Crystals of three elements: shear modulus and elastic constant C44

What follows are the calculated shear modulus and elastic constant C44 of 11 crystals of three elements. The method was PET-OMat-S, and the program was UPET.

| crystal | shear modulus (GPa) | C44 (GPa) |
|---|---|---|
| TiAlAg2 (P4/mmm) | 30.2 | 64.5 |
| Nb6C5N (P-31m) | 135.0 | 97.4 |
| Mn4FeNi5 (P4/mmm) | 48.1 | 102.9 |
| Al6CoIr3 (P3m1) | 69.1 | 65.9 |
| BeSnSe2 (R-3m) | 14.4 | 27.6 |
| Ni2CN (P4/mmm) | 61.0 | 59.2 |
| Sc3InN (Pm-3m) | 83.4 | 86.5 |
| CsPbCl3 (cubic perovskite) | 9.4 | 5.3 |
| Zn2CdS3 (P6_3mc) | 26.1 | 22.7 |
| Nb3Co7W3 (R3m) | 105.9 | 84.3 |
| Si5PbC6 (P31m) | 153.1 | 130.8 |

- Look down the table, and a pattern appears. A higher elastic constant C44 generally goes with a higher shear modulus.
- The tendency does not hold for Mn4FeNi5 and Nb3Co7W3. Of the two, Mn4FeNi5 has the higher elastic constant C44, at 102.9 GPa compared with 84.3 GPa. But its shear modulus of 48.1 GPa is lower than the 105.9 GPa of Nb3Co7W3.
- Crystals that contain carbon number 3 here. They have a mean elastic constant C44 of 95.8 GPa, while the others have one of 57.5 GPa.